This table holds the effective hole mass, formation energy and minimum direct gap for 14 crystals that contain sodium. None of it is measured: the numbers were computed with PBE, using GPAW 26.7.0. Unlike the other columns, the mean atomic mass is simply worked out from the formula.

| crystal | structure | mean atomic mass (u) | hole mass (mₑ) | formation energy (eV/atom) | minimum direct gap (eV) |
|---|---|---|---|---|---|
| Ba2NaLiSb2 | P-62m | 91 | 0.2 | -0.88 | 0.736 |
| Na2Sn2O3 | R-3m | 47 | 0.2 | -1.35 | 1.544 |
| NaCuTe | P4/nmm | 71 | 0.2 | -0.48 | 0.616 |
| Na4Au2SbAs | Amm2 | 85 | 0.3 | -0.48 | 0.355 |
| NaLiS2 | P6_3/mmc | 24 | 0.8 | -0.89 | 0.886 |
| NaSn2BiO6 | P4mm | 57 | 1.0 | -1.43 | 1.761 |
| NaLiSi2 | C2/c | 22 | 1.0 | 0.24 | 0.900 |
| NaScSn2O6 | I-42m | 40 | 1.1 | -1.94 | 1.592 |
| Na3YMgSe4 | P-43m | 55 | 1.3 | -1.13 | 2.309 |
| NaInGeF6 | F-43m | 36 | 1.6 | -2.40 | 3.999 |
| Na3BiSe3 | P2_13 | 74 | 1.7 | -0.85 | 1.928 |
| NaScZr2O6 | Amm2 | 35 | 1.9 | -3.02 | 3.683 |
| Cs2Na2Sb2O5 | Cm | 58 | 2.7 | -1.46 | 2.883 |
| Na2SO | P31m | 24 | 2.9 | -1.01 | 1.552 |

- The minimum direct gap barely differs between Na2Sn2O3 (1.544 eV) and Na2SO (1.552 eV). The effective hole mass does: 0.2 mₑ against 2.9 mₑ.
- Crystals with a larger minimum direct gap tend to have a larger effective hole mass as well, though this is a tendency and not a strict rule.
- Take Na3YMgSe4 (minimum direct gap 2.309 eV, effective hole mass 1.3 mₑ) and Na2SO (minimum direct gap 1.552 eV, effective hole mass 2.9 mₑ). The first has the larger minimum direct gap, but its effective hole mass is smaller, which goes against the trend.